For 7 sheets that contain vanadium, the table gives the net spin moment per atom, layer spacing and density of states near the Fermi level as calculated with rVV10 in the unnamed plane-wave code.

| crystal | net moment per atom (μB) | layer spacing (Å) | DOS within 0.2 eV of the Fermi level (states/eV per atom) |
|---|---|---|---|
| VNi3Te8 | 0.139 | 5.74 | 0.61 |
| VCr2Te4Se2 | 0.631 | 6.40 | 0.54 |
| ZrHfV2Se8 | 0.184 | 6.16 | 0.49 |
| VCrP2Se8 | 0.403 | 6.45 | 0.40 |
| VSnS4 | 0.118 | 5.64 | 0.38 |
| VPtSnS6 | 0.111 | 5.56 | 0.32 |
| VMoO5 | 0.140 | 4.40 | 0.10 |

Of all entries, VCrP2Se8 has the largest layer spacing and VMoO5 the smallest layer spacing, with 6.45 Å and 4.40 Å. As a tendency, a larger layer spacing is found together with a larger net spin moment per atom. Against this tendency, VMoO5 has a larger net spin moment per atom than VSnS4 (0.140 μB and 0.118 μB) and still a smaller layer spacing (4.40 Å and 5.64 Å). VNi3Te8 and VMoO5 have nearly the same net spin moment per atom (0.139 μB and 0.140 μB) but clearly different values of layer spacing (5.74 Å and 4.40 Å). The mean layer spacing is 6.34 Å for the 3 crystals that contain selenium and 5.33 Å for the others.